Calculations with PET-OMat-S, run in UPET, provide the density and volume per atom of the 14 crystals of three elements in the table below. The formula alone fixes the mean atomic mass, so this column does not depend on the calculations.

```
crystal                mean atomic mass (u)  density (g/cm³)  volume per atom (Å³)
Au3SnSb (P2/m)                        166.3            11.48                 24.06
GaCuPt (half-Heusler)                 109.4            11.22                 16.20
Hf5P4C (I4/m)                         102.8            10.08                 16.95
SnSeS (I4_1md)                         76.6             4.88                 26.04
Hf3Ge3N8 (P-6)                         61.8             6.88                 14.92
FePdSi2 (P2_1)                         54.6             7.27                 12.48
FeNi3Si2 (Amm2)                        48.0             7.28                 10.95
Sr3Tc2O8 (R-3m)                        45.0             4.81                 15.58
Zr3Ti2N5 (I4/mmm)                      43.9             6.48                 11.27
KIO4 (I4_1/a)                          38.3             3.43                 18.57
Cr3MoO8 (Pm)                           31.7             4.53                 11.61
ZnGeB4 (Pmmm)                          30.2             5.12                  9.79
Si2SnO6 (C2)                           30.1             3.36                 14.88
TiSiO4 (P2_1/c)                        23.3             4.17                  9.30
```

The mean atomic mass and the volume per atom tend to rise together: a higher mean atomic mass usually comes with a larger volume per atom. Hf3Ge3N8 runs against this tendency: its mean atomic mass is higher than that of KIO4 (61.8 u against 38.3 u), yet its volume per atom is smaller (14.92 Å³ against 18.57 Å³).